Below are the mean nearest-neighbour distance, band gap, density and formation energy of 8 crystals of four elements. They were calculated with VASP, using r2SCAN.

```
crystal    structure  mean nearest-neighbour distance (Å)  band gap (eV)  density (g/cm³)  formation energy (eV/atom)
Cd3BiAs2P      P-6m2                                2.631            0.0            5.669                       0.052
GaCdSbSe         R3m                                2.566            0.6            5.505                      -0.480
Pt2WSnS8        C2/m                                2.421            0.0            6.056                      -0.415
Si3Ge3PbC       P3m1                                2.256            0.0            5.255                       0.306
ZrHf2TiO8       Pmmm                                2.035            2.6            7.164                      -3.689
KLiTa2O6          R3                                2.012            3.4            6.752                      -2.907
Al2SnPbO6      I-42m                                1.996            0.8            7.491                      -2.239
Zr2SiGeO8       Pmmm                                1.922            1.9            5.215                      -2.826
```

Crystals with a larger band gap mostly had a lower formation energy. One exception was KLiTa2O6: its band gap was larger than that of ZrHf2TiO8 (3.4 eV against 2.6 eV), yet its formation energy was higher (-2.907 eV/atom against -3.689 eV/atom). The 4 crystals that contain oxygen had a mean band gap of 2.2 eV, the others one of 0.1 eV.